### Films with (100) faces: minimum direct gap, electron affinity and ionisation energy

For 14 films with (100) faces, the table gives the minimum direct gap, electron affinity and ionisation energy obtained from r2SCAN+D4 calculations in VASP. Structures used here come from an earlier relaxation with r2SCAN.

<table>
<tr><th>crystal</th><th>crystal structure</th><th>film</th><th>minimum direct gap (eV)</th><th>electron affinity (eV)</th><th>ionisation energy (eV)</th></tr>
<tr><td>NaBF4(100)</td><td>Cmcm</td><td>10.2 Å</td><td>9.04</td><td>1.0</td><td>9.947</td></tr>
<tr><td>MgSb2O6(100)</td><td>P4_2/mnm</td><td>7.0 Å</td><td>2.37</td><td>6.2</td><td>8.555</td></tr>
<tr><td>ZnCd2SeS2(100)</td><td>I-4m2</td><td>8.1 Å</td><td>1.95</td><td>4.0</td><td>5.972</td></tr>
<tr><td>Al5As3P2(100)</td><td>I-4m2</td><td>4.0 Å</td><td>2.51</td><td>3.5</td><td>5.907</td></tr>
<tr><td>AlGa2P3(100)</td><td>C2</td><td>17.3 Å</td><td>1.44</td><td>4.2</td><td>5.667</td></tr>
<tr><td>AlGaInN3(100)</td><td>P2_1</td><td>9.8 Å</td><td>1.71</td><td>3.8</td><td>5.540</td></tr>
<tr><td>InI(100)</td><td>Cmcm</td><td>9.5 Å</td><td>2.04</td><td>3.4</td><td>5.409</td></tr>
<tr><td>Al2InSb3(100)</td><td>I-4m2</td><td>4.4 Å</td><td>1.50</td><td>3.7</td><td>5.179</td></tr>
<tr><td>NaHS(100)</td><td>P2_1/m</td><td>11.3 Å</td><td>3.66</td><td>1.5</td><td>5.168</td></tr>
<tr><td>KAgSb2S4(100)</td><td>C2</td><td>17.1 Å</td><td>1.51</td><td>3.6</td><td>5.128</td></tr>
<tr><td>Cd2TeSe(100)</td><td>P4/nmm</td><td>4.2 Å</td><td>0.97</td><td>4.0</td><td>4.955</td></tr>
<tr><td>Ga3Sb2As(100)</td><td>I-4m2</td><td>6.3 Å</td><td>0.51</td><td>4.6</td><td>4.820</td></tr>
<tr><td>NaMgSb(100)</td><td>P4/nmm</td><td>11.5 Å</td><td>1.33</td><td>3.0</td><td>4.354</td></tr>
<tr><td>LaCuSeO(100)</td><td>P4/nmm</td><td>4.0 Å</td><td>1.41</td><td>2.6</td><td>4.037</td></tr>
</table>

At 9.947 eV, the ionisation energy of NaBF4(100) is the highest in the set. That of LaCuSeO(100), 4.037 eV, is the lowest. The ionisation energy and the minimum direct gap tend to rise together: crystals with a higher ionisation energy mostly show a larger minimum direct gap. The tendency does not hold for ZnCd2SeS2(100) and NaHS(100). Of the two, ZnCd2SeS2(100) has the higher ionisation energy (5.972 eV against 5.168 eV), while its minimum direct gap is smaller: 1.95 eV against 3.66 eV.